For 7 crystals that contain antimony, we calculated the effective electron mass, minimum direct gap and effective hole mass with PBEsol, using CP2K 2026.2, and collect the results in the following table. The crystal structures used here had been relaxed beforehand with PBE.

```
crystal    structure  electron mass (mₑ)  minimum direct gap (eV)  hole mass (mₑ)
Al6GaSb7         R3m               0.061                     0.53           0.123
Al4SbAs3          Cm               0.106                     0.91           0.208
Al5Sb4As        Imm2               0.107                     0.86           0.300
Ag3SbS3          R3c               0.406                     1.41           0.529
Li2VSbO6        P4/m               0.353                     1.09           1.659
TaAg2SbO6        R-3               0.288                     1.49           2.028
Ta3SbO10          Pm               0.634                     1.51           2.095
```

Looking down the table, one sees that the effective hole mass mostly follows the effective electron mass: crystals with a larger effective electron mass usually have a larger effective hole mass. The trend does not hold for Ag3SbS3 and TaAg2SbO6. Although Ag3SbS3 has the larger effective electron mass of the two (0.406 mₑ against 0.288 mₑ), its effective hole mass is smaller than that of TaAg2SbO6 (0.529 mₑ against 2.028 mₑ).